Calculated volume per atom and formation energy of crystals that contain tellurium

Calculations with PET-MAD-S 1.6+D3(BJ) in UPET supplied the volume per atom and formation energy of the 15 crystals that contain tellurium shown in the table.

\begin{tabular}{lrr}
\hline
crystal & volume per atom (Å³) & formation energy (eV/atom) \\
\hline
ZrTe5 (Cmcm) & 33.291 & -0.5878 \\
Li3BiTe3 (R3c) & 27.741 & -0.8115 \\
GaSbTeSe2 (R3m) & 26.084 & -0.3064 \\
GaInTeSe (P3m1) & 29.771 & -0.5460 \\
Bi3SbTe6 (R3m) & 34.446 & -0.2550 \\
PTeI (P3m1) & 29.621 & -0.0858 \\
MgAg2GeTe4 (Ama2) & 31.354 & -0.3052 \\
Ga2Te2ICl (P2/m) & 31.902 & -0.7531 \\
Al2GaIn9Te3Se9 (P31m) & 29.395 & -0.6032 \\
Sb4Te3Se3 (Pmn2\_1) & 30.566 & -0.1912 \\
BiSbTe3 (Cm) & 34.009 & -0.2207 \\
ScBi2SbTe6 (R3m) & 33.000 & -0.5348 \\
ZnPbTeSe (R3m) & 31.846 & -0.4017 \\
W2TeSe3 (C2/m) & 21.931 & -0.4762 \\
In3TeSeS (Cm) & 30.581 & -0.6145 \\
\hline
\end{tabular}

The table shows no clear relation between the formation energy and the volume per atom. The mean formation energy is -0.3016 eV/atom for the 5 crystals that contain antimony and -0.5185 eV/atom for all other crystals in the table.

Although their formation energy is almost equal (-0.3064 eV/atom for GaSbTeSe2, -0.3052 eV/atom for MgAg2GeTe4), the two crystals differ markedly in volume per atom, with 26.084 Å³ and 31.354 Å³. The formation energy is highest for PTeI, with -0.0858 eV/atom, and lowest for Li3BiTe3, with -0.8115 eV/atom.